Below are the net spin moment per atom, density of states near the Fermi level and degree of spin polarisation near the Fermi level of 8 crystals that contain cobalt. All values come from PBE calculations run in Elk 10.4.9.

| crystal | structure | net moment per atom (μB) | DOS within 0.2 eV of the Fermi level (states/eV per atom) | degree of spin polarisation (%) |
|---|---|---|---|---|
| CoMoSi | half-Heusler | 0.21 | 1.326 | 43 |
| TiAlCoPt | Pmmm | 0.22 | 0.725 | 28 |
| Co3SnC | Pm-3m | 0.37 | 0.751 | 24 |
| CoCu3 | Fm-3m | 0.38 | 1.429 | 76 |
| CoGe | CsCl type | 0.39 | 0.633 | 36 |
| ZrCo | CsCl type | 0.43 | 0.906 | 21 |
| HfCoNiSi2 | I-4m2 | 0.14 | 0.612 | 4 |
| BeCo | CsCl type | 0.18 | 0.946 | 52 |

Knowing the density of states near the Fermi level of a crystal here says little about its net spin moment per atom. Across the table, ZrCo is at the top end of the net spin moment per atom range with 0.43 μB, and HfCoNiSi2 is at the bottom end with 0.14 μB.